Change in volume per atom and density of states near the Fermi level for a set of point defects in crystals that contain nitrogen

Calculated with r2SCAN+D3(BJ)-ATM in the unnamed plane-wave code, the change in volume per atom and density of states near the Fermi level of 16 point defects in crystals that contain nitrogen are summarized in the following table.

| crystal | crystal structure | defect | change in volume (%) | DOS within 0.4 eV of the Fermi level (states/eV per atom) |
|---|---|---|---|---|
| In3AsPN | P3m1 | Te-doped, cell of 54 atoms | 1.131 | 0.073 |
| Sc5PN4 | R-3m | S-doped, cell of 40 atoms | 2.462 | 0.153 |
| Hf4InN3 | P6_3/mmc | C-doped, cell of 48 atoms | 0.307 | 0.220 |
| TiTaCN | R3m | Sb-doped, cell of 28 atoms | 1.781 | 0.303 |
| Ta3Mo3N4 | P4mm | 25% O | 0.343 | 0.305 |
| Ti2CN | C2/m | 12.5% O | 0.233 | 0.316 |
| HfNbCN | R3m | 25% Zr | 0.444 | 0.317 |
| ZrN | rock salt | O-doped, cell of 54 atoms | 0.068 | 0.319 |
| Zr3HfNb2N6 | P-6m2 | 8.33% Sn | 0.791 | 0.320 |
| Hf3MoN4 | Pmn2_1 | 8.33% Nb | -0.691 | 0.330 |
| WMoN2 | P3m1 | C-doped, cell of 32 atoms | 0.203 | 0.332 |
| ScTi3N4 | R-3m | 8.33% Nb | 0.889 | 0.351 |
| Hf4CN2 | I-4m2 | Sn-doped, cell of 35 atoms | 0.968 | 0.397 |
| TiN | rock salt | Ba-doped, cell of 54 atoms | 4.082 | 0.397 |
| W6MoN7 | P-6m2 | 14.3% Cl | 9.230 | 0.466 |
| Zr3CN | R3c | F-doped, cell of 30 atoms | 0.171 | 0.530 |

The change in volume per atom and the density of states near the Fermi level do not appear to be related in any systematic way here. At 0.530 states/eV per atom, the density of states near the Fermi level of F-doped Zr3CN is the highest in the table. That of Te-doped In3AsPN, 0.073 states/eV per atom, is the lowest.